Point defects in crystals that contain boron, maximum shift of a host atom and outward shift of the neighbours

For 13 point defects in crystals that contain boron I calculated the maximum shift of a host atom and outward shift of the neighbours with PET-OMat-S+D3(BJ), running the calculations in UPET 0.3.1. The table lists the results.

<table>
<tr><th>crystal</th><th>crystal structure</th><th>defect</th><th>max. shift of a host atom (Å)</th><th>mean outward shift of neighbours (Å)</th></tr>
<tr><td>BAs</td><td>zinc blende</td><td>B vacancy, cell of 53 atoms</td><td>0.06</td><td>-0.06</td></tr>
<tr><td>BN</td><td>–</td><td>N-on-B antisite, sheet, cell of 32 atoms</td><td>0.08</td><td>-0.05</td></tr>
<tr><td>BP</td><td>wurtzite</td><td>B vacancy, cell of 47 atoms</td><td>0.03</td><td>-0.02</td></tr>
<tr><td>SrB6</td><td>Pm-3m</td><td>Sr vacancy, cell of 55 atoms</td><td>0.01</td><td>-0.01</td></tr>
<tr><td>AlBPN</td><td>P-6m2</td><td>N vacancy, cell of 35 atoms</td><td>0.12</td><td>0.00</td></tr>
<tr><td>GaBPN</td><td>P-6m2</td><td>Ga vacancy, cell of 35 atoms</td><td>0.14</td><td>0.02</td></tr>
<tr><td>Sr2MgB2S6</td><td>C2/m</td><td>Sr vacancy, cell of 32 atoms</td><td>1.04</td><td>0.07</td></tr>
<tr><td>RbBe2BO3F2</td><td>R32</td><td>B vacancy, cell of 35 atoms</td><td>0.10</td><td>0.10</td></tr>
<tr><td>Al2InB5N8</td><td>I-4m2</td><td>Al-on-B antisite (4-fold site), cell of 32 atoms</td><td>0.20</td><td>0.19</td></tr>
<tr><td>Al4B2Sb3As3</td><td>P3m1</td><td>As vacancy (next to 1 Al and 3 B), cell of 35 atoms</td><td>1.05</td><td>0.21</td></tr>
<tr><td>AlBN2</td><td>P3m1</td><td>N vacancy (next to 1 B), cell of 35 atoms</td><td>0.26</td><td>0.26</td></tr>
<tr><td>B2SbAs</td><td>P-4m2</td><td>As-on-B antisite, cell of 32 atoms</td><td>0.35</td><td>0.32</td></tr>
<tr><td>Al2GaB3N6</td><td>Cm</td><td>B vacancy (site 3 of 3), cell of 35 atoms</td><td>0.63</td><td>0.42</td></tr>
</table>

The maximum shift of a host atom is largest for the As vacancy in Al4B2Sb3As3, at 1.05 Å, and smallest for the Sr vacancy in SrB6, at 0.01 Å. Most crystals with a larger maximum shift of a host atom also come out with a larger outward shift of the neighbours. The Sr vacancy in Sr2MgB2S6 has a larger maximum shift of a host atom than the N vacancy in AlBN2 (1.04 Å against 0.26 Å), yet its outward shift of the neighbours is smaller (0.07 Å against 0.26 Å).